# Crystals of space group Pm-3m: bulk modulus and maximum zone-centre phonon frequency without LO shift

The bulk modulus and maximum zone-centre phonon frequency without LO shift of 12 crystals of space group Pm-3m were calculated with PET-MAD-S 1.6, using UPET, and are collected in the table.

```json
[
  {"crystal": "Ti3InN4", "bulk modulus (GPa)": 258, "max. phonon at Γ, no LO shift (cm⁻¹)": 614},
  {"crystal": "Ti4BN3", "bulk modulus (GPa)": 252, "max. phonon at Γ, no LO shift (cm⁻¹)": 674},
  {"crystal": "Ta3NbC4", "bulk modulus (GPa)": 252, "max. phonon at Γ, no LO shift (cm⁻¹)": 527},
  {"crystal": "Ti3TaC4", "bulk modulus (GPa)": 247, "max. phonon at Γ, no LO shift (cm⁻¹)": 588},
  {"crystal": "Ti3AlSi", "bulk modulus (GPa)": 108, "max. phonon at Γ, no LO shift (cm⁻¹)": 614},
  {"crystal": "Hg3NF3", "bulk modulus (GPa)": 95, "max. phonon at Γ, no LO shift (cm⁻¹)": 316},
  {"crystal": "Ca3NF3", "bulk modulus (GPa)": 82, "max. phonon at Γ, no LO shift (cm⁻¹)": 378},
  {"crystal": "BaSr3F8", "bulk modulus (GPa)": 69, "max. phonon at Γ, no LO shift (cm⁻¹)": 354},
  {"crystal": "Lu4Bi3P", "bulk modulus (GPa)": 63, "max. phonon at Γ, no LO shift (cm⁻¹)": 169},
  {"crystal": "La3ScN", "bulk modulus (GPa)": 48, "max. phonon at Γ, no LO shift (cm⁻¹)": 208},
  {"crystal": "Mg3GaAs", "bulk modulus (GPa)": 38, "max. phonon at Γ, no LO shift (cm⁻¹)": 417},
  {"crystal": "Li4Br3Cl", "bulk modulus (GPa)": 29, "max. phonon at Γ, no LO shift (cm⁻¹)": 222}
]
```

The bulk modulus and the maximum zone-centre phonon frequency without LO shift tend to rise together. Hg3NF3 and Mg3GaAs go against this: Hg3NF3 has the higher bulk modulus (95 GPa against 38 GPa), yet its maximum zone-centre phonon frequency without LO shift is lower (316 cm⁻¹ against 417 cm⁻¹). The highest maximum zone-centre phonon frequency without LO shift belongs to Ti4BN3 (674 cm⁻¹) and the lowest to Lu4Bi3P (169 cm⁻¹).